This table gives calculated values of the electron affinity, minimum direct gap and ionisation energy for 16 films that contain selenium. All values come from PBEsol calculations run in GPAW. Note the two steps: the structures were relaxed with r2SCAN, and the properties were calculated afterwards with a different method.

| crystal | crystal structure | film | electron affinity (eV) | minimum direct gap (eV) | ionisation energy (eV) |
|---|---|---|---|---|---|
| Ca3SeS2(11-20) | P-6m2 | 10.0 Å | 2.45 | 2.06 | 4.428 |
| Na2Se(110) | antifluorite | 19.3 Å | 2.68 | 2.03 | 4.622 |
| Pb2SeS(110) | P4/mmm | 6.0 Å | 3.01 | 1.48 | 4.489 |
| Pb3Se2S(010) | Immm | 12.1 Å | 3.35 | 1.13 | 4.470 |
| MgSe(11-20) | – | 8 Å, Se at the surface | 3.45 | 2.84 | 6.289 |
| Cd3TeSeS(100) | Imm2 | 4.4 Å | 3.59 | 1.81 | 5.400 |
| Cd3TeSe2(10-10) | P6_3mc | 3.8 Å | 3.67 | 1.69 | 5.360 |
| Cd3Se2S(100) | Imm2 | 4.3 Å | 3.70 | 2.15 | 5.851 |
| GeSnTeSe(11-20) | R3m | 4.2 Å | 3.74 | 1.35 | 4.666 |
| ZnBeCdSe3(11-20) | P3m1 | 5.9 Å | 3.76 | 2.06 | 5.823 |
| ZnSe(10-10) | wurtzite | 6.9 Å | 3.86 | 1.90 | 5.758 |
| NaInSe2(11-20) | R-3m | 9.9 Å | 4.02 | 0.90 | 4.923 |
| Mg5Te3Se2(100) | C2/m | 4.6 Å | 4.16 | 1.51 | 5.416 |
| Cd3SeS2(100) | Imm2 | 8.4 Å | 4.39 | 1.57 | 5.963 |
| ZnIn2Se4(101) | I-42m | 15.3 Å | 4.75 | 0.90 | 5.643 |
| CdSeO4(100) | Pmn2_1 | 6.6 Å | 5.39 | 2.64 | 7.741 |

On the whole, the electron affinity rises with the ionisation energy: where the ionisation energy is higher, the electron affinity is mostly larger too. MgSe(11-20) and NaInSe2(11-20) go against this tendency. The ionisation energy is 6.289 eV for MgSe(11-20) and 4.923 eV for NaInSe2(11-20), so it is higher for MgSe(11-20), but the electron affinity of MgSe(11-20) is smaller: 3.45 eV compared with 4.02 eV. The electron affinity ranges from 2.45 eV for Ca3SeS2(11-20) to 5.39 eV for CdSeO4(100).